Listed below are the net spin moments per atom of 8 crystals of space group R-3c, as calculated with r2SCAN in VASP. All calculations start from structures relaxed beforehand with PBE+U. The column with the mean atomic mass needs no calculation, since the formula alone determines it.

```
crystal     mean atomic mass (u)  net moment per atom (μB)
CaAl2Fe2O7                 26.48                      0.00
Ca3CrCdO6                  34.60                      0.00
FeBO3                      22.93                      0.00
Mg3Mn2O6                   25.34                      0.18
BaHfNi2O6                  52.92                      0.20
Sr3NiIrO6                  55.43                      0.27
Ca3MnIrO6                  42.13                      0.36
Mg3FeIrO6                  37.91                      0.46
```

Splitting the table helps here: the 3 crystals that contain iridium have an average net spin moment per atom of 0.36 μB, the other crystals one of 0.08 μB. On the whole, a larger net spin moment per atom tends to come with a higher mean atomic mass. An exception: Mg3Mn2O6 has a net spin moment per atom of 0.18 μB and Ca3CrCdO6 one of 0.00 μB, so the net spin moment per atom of Mg3Mn2O6 is larger. Even so, the mean atomic mass of Mg3Mn2O6 (25.34 u) is lower than that of Ca3CrCdO6 (34.60 u).